## Films that contain palladium and their calculated ionisation energy and electron affinity

For 10 films that contain palladium, the ionisation energy and electron affinity given below were obtained from PBE calculations performed in CP2K 2026.2. Before these calculations, all structures were relaxed with PBEsol.

```
crystal,crystal structure,film,ionisation energy (eV),electron affinity (eV)
PdPtTe4(001),P2_1/c,6.6 Å,4.33,4.1
ZrPdSn(110),half-Heusler,4.5 Å,3.96,3.8
PdS2(010),Pbca,8.4 Å,4.94,4.8
PdRuSi2(001),P2_1,4.7 Å,4.86,4.8
ScPdSb(110),–,"9 Å, Sb at the surface",3.79,3.7
PdSeS(001),P2_1/c,5.8 Å,5.19,4.6
PdRuGe2(100),P2_1,4.8 Å,4.69,4.6
PdPtSe4(001),P2_1/c,8.9 Å,4.77,4.4
PdPtS2(110),Pmm2,15.1 Å,5.30,5.2
PdPtSe2S2(001),P2_1/c,11.2 Å,5.09,4.8
```

The ionisation energy ranges from 3.79 eV for ScPdSb(110) to 5.30 eV for PdPtS2(110). Crystals with a larger electron affinity tend to have a higher ionisation energy. Comparing PdRuSi2(001) with PdSeS(001) gives a counterexample. The electron affinity of PdRuSi2(001) (4.8 eV) exceeds that of PdSeS(001) (4.6 eV), while the ionisation energy of PdRuSi2(001) (4.86 eV) is lower than that of PdSeS(001) (5.19 eV).